Calculated net spin moment per atom and Fermi velocity of crystals of two elements

Calculations with LDA in FLEUR give the net spin moment per atom and Fermi velocity of the 6 crystals of two elements listed below. The geometries are those obtained by relaxing each crystal with PBEsol.

| crystal | structure | net moment per atom (μB) | mean Fermi velocity (×10⁵ m/s) |
|---|---|---|---|
| EuS | rock salt | 3.44 | 1.573 |
| SmS | rock salt | 2.91 | 0.502 |
| SmO | rock salt | 2.88 | 0.644 |
| FePt | CsCl type | 1.66 | 2.921 |
| VCl2 | fluorite | 1.00 | 2.074 |
| VFe | CsCl type | 0.36 | 2.585 |

In general, the Fermi velocity is lower where the net spin moment per atom is larger, though not in every case. EuS and SmS go against the tendency. With 3.44 μB against 2.91 μB, the net spin moment per atom of EuS is larger, while its Fermi velocity, 1.573 ×10⁵ m/s, is higher than that of SmS, 0.502 ×10⁵ m/s.